Results for crystals that contain boron: formation energy and maximum atomic spin moment

Runs in VASP with PBE gave the formation energy and maximum atomic spin moment of the 8 crystals that contain boron listed in the table. The mean atomic mass in the table was not calculated in these runs. It follows from the formula.

<table>
<tr><th>crystal</th><th>mean atomic mass (u)</th><th>formation energy (eV/atom)</th><th>max. spin moment of an atom (μB)</th></tr>
<tr><td>FeB3C (P2_1/c)</td><td>20</td><td>0.123</td><td>0.0</td></tr>
<tr><td>Cr2RuBC (Pnnm)</td><td>46</td><td>-0.042</td><td>0.0</td></tr>
<tr><td>Ta3Cr2AlB5 (P6_3/mmc)</td><td>66</td><td>-0.251</td><td>0.0</td></tr>
<tr><td>La3Ni13B2 (P6/mmm)</td><td>67</td><td>-0.369</td><td>0.2</td></tr>
<tr><td>Ta2CoB2 (P4/mbm)</td><td>88</td><td>-0.653</td><td>1.1</td></tr>
<tr><td>FeRe13B6 (P3m1)</td><td>127</td><td>-0.220</td><td>1.2</td></tr>
<tr><td>Mn3Mo3B8 (Pmm2)</td><td>39</td><td>-0.451</td><td>2.0</td></tr>
<tr><td>Zr2FeRu5B2 (P4/mbm)</td><td>77</td><td>-0.512</td><td>2.7</td></tr>
</table>

The table showed a tendency for the formation energy to be lower in crystals whose maximum atomic spin moment was larger. One case ran the other way: FeRe13B6, with the larger maximum atomic spin moment (1.2 μB against 0.2 μB for La3Ni13B2), had a formation energy of -0.220 eV/atom, higher than the -0.369 eV/atom of La3Ni13B2.